## Calculated band gap and effective electron mass of crystals of three elements

For 6 crystals of three elements we have calculated the band gap and effective electron mass with LDA, using CP2K, and the results are collected in the following table. Before these calculations were made, the structures were relaxed with r2SCAN, a different method. The mean atomic mass in the table is not a result of the calculations. It follows directly from the formula.

| crystal | band gap (eV) | electron mass (mₑ) | mean atomic mass (u) |
|---|---|---|---|
| ScInO3 (R3c) | 2.7 | 0.4 | 42 |
| Sc2CdO4 (spinel) | 2.7 | 0.3 | 38 |
| AlBiO3 (R3c) | 2.6 | 0.4 | 57 |
| Ga2CdO4 (spinel) | 1.6 | 0.2 | 45 |
| Zn6TeS5 (C2) | 1.4 | 0.1 | 57 |
| Al6As5N (P31m) | 0.7 | 0.1 | 46 |

As a broad tendency, the crystals with the larger band gap are also those with the larger effective electron mass, but the tendency admits exceptions. Exceptions exist, and Sc2CdO4 and AlBiO3 provide one. Although Sc2CdO4 has the larger band gap of the two, 2.7 eV against 2.6 eV, its effective electron mass of 0.3 mₑ is smaller than that of AlBiO3, 0.4 mₑ. As a rule, LDA gives band gaps smaller than those found in experiment.